**Calculated maximum shift of a host atom, defect formation energy and density of states near the Fermi level for point defects in crystals that contain gold**

Below are 7 point defects in crystals that contain gold with their maximum shift of a host atom, defect formation energy and density of states near the Fermi level, all computed at the PBEsol level using VASP 6.6.1.

```
crystal,crystal structure,defect,max. shift of a host atom (Å),defect formation energy (eV),DOS within 0.4 eV of the Fermi level (states/eV per atom)
Y3Au2,P4/mbm,"Y vacancy (14-fold site), cell of 29 atoms",0.221,0.435,1.02
YAgAu4,F-43m,"Ag-on-Y antisite, cell of 24 atoms",0.352,3.013,0.42
In7Au4Sb,Amm2,"Au-on-In antisite (site 3 of 5), cell of 24 atoms",0.111,0.372,0.35
Au5Sb,R32,"N interstitial, cell of 25 atoms",0.359,2.916,0.32
AgAu3,Cu3Au type,"Au-on-Ag antisite, cell of 32 atoms",0.006,0.247,0.29
Ag7Au,Pmm2,"Ag vacancy (site 1 of 7), cell of 31 atoms",0.070,0.854,0.27
Ag3Au5,I4/mmm,"Au vacancy (next to 4 Ag and 8 Au), cell of 31 atoms",0.090,0.882,0.27
```

The highest defect formation energy in the table belongs to the Ag-on-Y antisite in YAgAu4 (3.013 eV), the lowest to the Au-on-Ag antisite in AgAu3 (0.247 eV). Broadly, a higher defect formation energy goes with a larger maximum shift of a host atom in this set.

Despite a defect formation energy of 0.854 eV, higher than the 0.372 eV of the Au-on-In antisite in In7Au4Sb, the Ag vacancy in Ag7Au has a maximum shift of a host atom of 0.070 Å, which is smaller than the 0.111 Å of the Au-on-In antisite in In7Au4Sb. A further case is the Au vacancy in Ag3Au5 against the Y vacancy in Y3Au2. With 0.882 eV, the Au vacancy in Ag3Au5 has the higher defect formation energy (against 0.435 eV), but its maximum shift of a host atom is smaller, at 0.090 Å compared with 0.221 Å.